Below are maximum zone-centre phonon frequency without LO shift, elastic constant C13 and elastic constant C33 of 6 crystals of space group I4/mmm that contain platinum. All values were calculated in the unnamed code with r2SCAN.

\begin{tabular}{lrrr}
\hline
crystal & max. phonon at Γ, no LO shift (cm⁻¹) & C13 (GPa) & C33 (GPa) \\
\hline
Cu2PtRh & 250.5 & 197.6 & 220.21 \\
PtRhRu2 & 219.8 & 217.7 & 480.30 \\
Al4Pt & 339.6 & 70.7 & 224.14 \\
PtRhIr2 & 203.1 & 242.1 & 496.67 \\
NiCu2Pt & 247.6 & 178.5 & 249.00 \\
Al2Pt & 442.3 & 95.1 & 377.66 \\
\hline
\end{tabular}

Al2Pt has the highest maximum zone-centre phonon frequency without LO shift (442.3 cm⁻¹), PtRhIr2 the lowest maximum zone-centre phonon frequency without LO shift (203.1 cm⁻¹). Crystals with a higher maximum zone-centre phonon frequency without LO shift mostly have a lower elastic constant C13. Cu2PtRh is an exception: its maximum zone-centre phonon frequency without LO shift is higher than that of NiCu2Pt (250.5 cm⁻¹ against 247.6 cm⁻¹), yet its elastic constant C13 is higher (197.6 GPa against 178.5 GPa). The 3 crystals that contain rhodium have a mean maximum zone-centre phonon frequency without LO shift of 224.5 cm⁻¹, the others one of 343.2 cm⁻¹.